**Calculated density of states near the Fermi level, mean nearest-neighbour distance and density of crystals of space group P-6m2 that contain nitrogen**

The following table reports calculated density of states near the Fermi level, mean nearest-neighbour distance and density for 18 crystals of space group P-6m2 that contain nitrogen. The calculations were made with r2SCAN, and VASP was used throughout. It should be understood that the mean atomic mass follows from the formula and is not a calculated result.

| crystal | DOS within 0.2 eV of the Fermi level (states/eV per atom) | mean nearest-neighbour distance (Å) | mean atomic mass (u) | density (g/cm³) |
|---|---|---|---|---|
| Ti4AlCoN2 | 0.73 | 2.23 | 38.2 | 5.15 |
| Ti4ZnPbN2 | 0.57 | 2.30 | 61.5 | 7.26 |
| NbCrN2 | 0.56 | 2.11 | 43.2 | 7.46 |
| W2MoN3 | 0.54 | 2.17 | 84.3 | 13.67 |
| WMo3N4 | 0.51 | 2.16 | 66.0 | 10.78 |
| TaW2N3 | 0.44 | 2.20 | 98.4 | 15.66 |
| TiMo3N4 | 0.42 | 2.14 | 49.0 | 8.18 |
| Nb2VCN2 | 0.41 | 2.16 | 46.1 | 7.41 |
| Hf2NbMoN4 | 0.40 | 2.21 | 75.2 | 11.46 |
| Ta2MoN3 | 0.38 | 2.21 | 83.3 | 13.04 |
| Ta2WN3 | 0.36 | 2.21 | 98.0 | 15.31 |
| Zr3WN4 | 0.35 | 2.22 | 64.2 | 9.25 |
| La2HfTe2N2 | 0.34 | 2.59 | 105.6 | 7.53 |
| NbMo3N4 | 0.33 | 2.18 | 54.6 | 8.89 |
| AlW2N3 | 0.27 | 2.15 | 72.8 | 12.29 |
| Nb2W3C2N3 | 0.23 | 2.18 | 80.3 | 12.52 |
| TiWN2 | 0.16 | 2.14 | 64.9 | 10.79 |
| NbVN2 | 0.12 | 2.12 | 43.0 | 7.32 |

At the upper end of the range in density stands TaW2N3, with 15.66 g/cm³. At the lower end stands Ti4AlCoN2, with 5.15 g/cm³. Taken as a whole, the table shows a higher density for crystals whose mean atomic mass is higher. Compare La2HfTe2N2 and AlW2N3: the mean atomic mass is higher for La2HfTe2N2 (105.6 u against 72.8 u), whereas the density of La2HfTe2N2 is lower (7.53 g/cm³ against 12.29 g/cm³). This does not follow the tendency. The volume per atom of La2HfTe2N2 is 23.29 Å³, while that of AlW2N3 is 9.83 Å³. This difference accounts for the lower density of La2HfTe2N2, even though its atoms are heavier. Taking separately the 3 crystals that contain tantalum, one obtains a mean density of 14.67 g/cm³. The remaining crystals give 9.33 g/cm³.